The table lists the minimum direct gap, ionisation energy and electron affinity of 7 films with (10-10) faces, calculated with optB88-vdW in CP2K. Before these calculations, each structure was relaxed with PBEsol.

| crystal | crystal structure | film | minimum direct gap (eV) | ionisation energy (eV) | electron affinity (eV) |
|---|---|---|---|---|---|
| Al3GaIn2N6(10-10) | – | 9 Å, In at the surface | 1.2 | 5.41 | 4.22 |
| ScGaN2(10-10) | R-3m | 3.6 Å | 1.3 | 4.66 | 3.78 |
| Cd3Se2S(10-10) | P-3m1 | 6.8 Å | 0.5 | 4.42 | 4.01 |
| Al3GaB2N6(10-10) | – | 9 Å, B at the surface | 3.4 | 6.50 | 3.15 |
| GaAs(10-10) | wurtzite | 10.4 Å | 0.9 | 5.02 | 4.13 |
| SiGe(10-10) | wurtzite | 10.2 Å, H-capped | 1.0 | 4.70 | 3.70 |
| AlInO3(10-10) | P6_3/mmc | 8.5 Å | 1.5 | 6.06 | 4.66 |

Cd3Se2S(10-10) sits at the bottom in minimum direct gap with 0.5 eV. Al3GaB2N6(10-10) sits at the top with 3.4 eV. A higher ionisation energy mostly goes with a larger minimum direct gap in this table. GaAs(10-10) has a higher ionisation energy than ScGaN2(10-10) (5.02 eV against 4.66 eV). Its minimum direct gap is nevertheless smaller: 0.9 eV against 1.3 eV. The mean minimum direct gap is 2.0 eV among the 3 crystals that contain aluminium and 0.9 eV among the others.